### Calculated density and volume per atom for a set of crystals that contain silicon

SevenNet 0.13.0 calculations with SevenNet-l3i5 give the density and volume per atom of the 10 crystals that contain silicon listed here. Unlike the other columns, the mean atomic mass is fixed by the formula alone.

| crystal | structure | density (g/cm³) | volume per atom (Å³) | mean atomic mass (u) |
|---|---|---|---|---|
| ZrSi3N4 | R-3m | 5.289 | 9.09 | 28.94 |
| TaSi7Ge4C4 | P3m1 | 4.916 | 15.12 | 44.76 |
| Hf2SiSnO8 | Immm | 7.627 | 11.46 | 52.65 |
| NbSiC2 | P6_3mc | 4.874 | 12.35 | 36.25 |
| Si7SnC8 | R3m | 3.812 | 11.20 | 25.71 |
| NiPdSi | P3m1 | 8.098 | 13.20 | 64.40 |
| La4Mn3FeSi4 | I-42m | 6.093 | 20.18 | 74.05 |
| Si2PbN4 | Cc | 6.216 | 12.19 | 45.63 |
| SnGeSiC | P3m1 | 5.115 | 18.78 | 57.86 |
| FeCo2Si6 | P-3m1 | 4.895 | 12.90 | 38.02 |

The density is highest for NiPdSi, at 8.098 g/cm³, and lowest for Si7SnC8, at 3.812 g/cm³. Mean atomic mass and density tend to increase together across the table. Counter to this, the density of TaSi7Ge4C4 (4.916 g/cm³) is lower than that of ZrSi3N4 (5.289 g/cm³), although TaSi7Ge4C4 has the higher mean atomic mass (44.76 u against 28.94 u). Although its atoms are heavier, TaSi7Ge4C4 is the less dense of the two. Its volume per atom is 15.12 Å³, against 9.09 Å³ for ZrSi3N4.